### Volume per atom, minimum direct gap and density computed for a set of crystals that contain antimony

Computed values of the volume per atom, minimum direct gap and density are given for 8 crystals that contain antimony. We used r2SCAN within the unnamed code.

| crystal | structure | volume per atom (Å³) | minimum direct gap (eV) | density (g/cm³) |
|---|---|---|---|---|
| MgGeSb2 | Pna2_1 | 31.5 | 0.77 | 4.49 |
| GaInSbP | R3m | 27.4 | 0.36 | 5.10 |
| AlIn2SbP2 | Imm2 | 26.8 | 0.70 | 4.55 |
| Al2SbAs | R3m | 26.1 | 1.08 | 3.99 |
| Al5Sb2P3 | R3m | 23.9 | 0.89 | 3.28 |
| Al2GaInSbP3 | P1 | 23.7 | 1.07 | 3.96 |
| NbSbO4 | Pna2_1 | 13.6 | 3.10 | 5.66 |
| MgSb2O6 | C2/m | 12.3 | 2.13 | 5.44 |

We observe an inverse trend between the minimum direct gap and the volume per atom. Exceptions may occur. Compare MgGeSb2 with GaInSbP. The minimum direct gap is larger for MgGeSb2 (0.77 eV against 0.36 eV). The volume per atom is larger for MgGeSb2 (31.5 Å³ against 27.4 Å³). At 3.10 eV, NbSbO4 shows the largest minimum direct gap of the set. GaInSbP shows the smallest, with 0.36 eV. Whether every crystal here can be made is not settled by such calculations. Some of them are known only on paper.